**Results for crystals that contain gold: mean nearest-neighbour distance and formation energy**

Below are calculated values for 13 crystals that contain gold. The table gives the mean nearest-neighbour distance and formation energy, computed with r2SCAN+SOC in the unnamed plane-wave code. Whether every crystal in this list can be made is not shown by these calculations. Some are known only on paper.

| crystal | structure | mean nearest-neighbour distance (Å) | formation energy (eV/atom) |
|---|---|---|---|
| AuBi | NiAs type | 2.896 | 0.0291 |
| Au5Sn | R32 | 2.916 | −0.0060 |
| InAu6Bi5 | R32 | 2.855 | −0.0260 |
| InAgAu2Sb | P3m1 | 2.807 | −0.0469 |
| InAu2SnSb | P3m1 | 2.798 | −0.0730 |
| InAu2PdSb | P3m1 | 2.762 | −0.1459 |
| TiAu7Pt | Imm2 | 2.760 | −0.1498 |
| Zr4Ti4Ag3Au | I4mm | 2.840 | −0.1505 |
| In7CuAu4 | P-43m | 2.776 | −0.2402 |
| In5Au6Bi | R32 | 2.790 | −0.2467 |
| ZnAu2SiSe2S2 | C2 | 2.289 | −0.3537 |
| RbLi2Au3 | P-3m1 | 2.774 | −0.3549 |
| MgAuSn | half-Heusler | 2.781 | −0.4972 |

At the top of the range in formation energy is AuBi, with 0.0291 eV/atom. At the bottom is MgAuSn, with −0.4972 eV/atom. As a tendency, the mean nearest-neighbour distance is larger in crystals whose formation energy is higher. InAu2PdSb and In5Au6Bi break the tendency. With −0.1459 eV/atom, InAu2PdSb has a higher formation energy than In5Au6Bi, which has −0.2467 eV/atom. Yet the mean nearest-neighbour distance of InAu2PdSb, 2.762 Å, is smaller than that of In5Au6Bi, 2.790 Å. Compare ZnAu2SiSe2S2 (formation energy −0.3537 eV/atom, mean nearest-neighbour distance 2.289 Å) with RbLi2Au3 (formation energy −0.3549 eV/atom, mean nearest-neighbour distance 2.774 Å). The formation energies nearly match, the mean nearest-neighbour distances do not.